# Calculated Poisson's ratio, Young's modulus and formation energy for crystals that contain selenium

This entry lists 9 crystals that contain selenium together with their Poisson's ratio, Young's modulus and formation energy, which I obtained from rVV10 calculations in the unnamed code.

```
crystal,structure,Poisson's ratio,Young's modulus (GPa),formation energy (eV/atom)
Zn2Al2Se5,P-3m1,0.291,51.8,-0.6526
NbTeSe,P-3m1,0.263,55.5,-0.5498
Ga2TeSe,R3m,0.258,42.0,-0.4215
GePb3Se4,R-3m,0.290,34.0,-0.3172
NiPt2Se6,R-3,0.286,75.7,-0.3119
PdSe2,Pa-3,0.404,47.6,-0.2438
TeSe5,C2,0.270,36.3,-0.0026
ReTeSe,P-3m1,0.364,31.8,0.1479
Se2C,rutile,0.380,5.7,0.6876
```

In this set the formation energy is lowest for Zn2Al2Se5 (-0.6526 eV/atom) and highest for Se2C (0.6876 eV/atom). Crystals with a higher formation energy mostly have a lower Young's modulus, though not without exceptions. NiPt2Se6 does not fit this: its formation energy is higher than that of Zn2Al2Se5 (-0.3119 eV/atom against -0.6526 eV/atom), yet its Young's modulus is higher (75.7 GPa against 51.8 GPa). PdSe2 and GePb3Se4 are another exception: PdSe2 has the higher formation energy (-0.2438 eV/atom against -0.3172 eV/atom), yet its Young's modulus is higher (47.6 GPa against 34.0 GPa).